## Calculated mean nearest-neighbour distance and Debye temperature of crystals of three elements

Here are the calculated mean nearest-neighbour distance and Debye temperature of 10 crystals of three elements. Method: MACE-MPA-0, run in MACE 0.3.16.

| crystal | mean nearest-neighbour distance (Å) | elastic Debye temperature (K) |
|---|---|---|
| Pb2SeS (C2/m) | 3.04 | 188.3 |
| Pb6SeS5 (C2/m) | 3.00 | 198.2 |
| FeCoPt6 (I4/mmm) | 2.76 | 314.2 |
| MnCo5Pd2 (I4/mmm) | 2.60 | 430.3 |
| Al2RhRu (Heusler) | 2.60 | 579.3 |
| Ni2CuTe4 (spinel) | 2.57 | 204.9 |
| CuInS2 (Aem2) | 2.36 | 254.9 |
| TaNb4N5 (Amm2) | 2.23 | 644.9 |
| NbAg3O4 (C2/c) | 2.00 | 166.0 |
| TiGe2O6 (C2) | 1.77 | 318.4 |

The highest Debye temperature is found for TaNb4N5 (644.9 K), the lowest Debye temperature for NbAg3O4 (166.0 K). Knowing the Debye temperature of a crystal here does not tell much about its mean nearest-neighbour distance. Of the crystals, 3 contain sulfur. Their mean Debye temperature is 213.8 K, against 379.7 K for the others.